The outward shift of the neighbours, maximum gap near the Fermi level, maximum shift of a host atom and defect formation energy of 9 sodium vacancies are shown below. They were computed with VASP at the PBE level.

```
crystal,crystal structure,defect,mean outward shift of neighbours (Å),max. gap near the Fermi level (eV),max. shift of a host atom (Å),defect formation energy (eV)
Na3BN2,P2_1/c,"Na vacancy (4-fold site), cell of 23 atoms",0.15,1.8,0.4,2.278
Na3VH6O7,R3,"Na vacancy, cell of 33 atoms",0.14,3.9,0.4,4.366
NaCNO,R3m,"Na vacancy, cell of 31 atoms",0.21,4.5,0.3,4.713
Na6BrCl5,Cmmm,"Na vacancy (site 3 of 4), cell of 23 atoms",0.04,4.8,0.1,4.598
NaSbO3,Fd-3m,"Na vacancy, cell of 39 atoms",0.07,1.4,0.1,3.976
NaTlO2,R-3m,"Na vacancy, cell of 27 atoms",0.12,0.7,0.1,3.834
Na2Te,antifluorite,"Na vacancy, cell of 23 atoms",0.07,2.0,0.1,1.127
NaBiS2,R-3m,"Na vacancy, cell of 27 atoms",0.09,1.5,0.1,2.993
NaBiTeSe,R3m,"Na vacancy, cell of 27 atoms",0.04,1.2,0.1,2.515
```

Crystals with a larger maximum shift of a host atom mostly have a larger outward shift of the neighbours as well. The Na vacancy in Na3VH6O7 and the Na vacancy in NaCNO are an exception. The Na vacancy in Na3VH6O7 has the larger maximum shift of a host atom (0.4 Å against 0.3 Å). Yet its outward shift of the neighbours is smaller, at 0.14 Å against 0.21 Å. The defect energies assume neutral defects. Atoms are exchanged with the pure elements.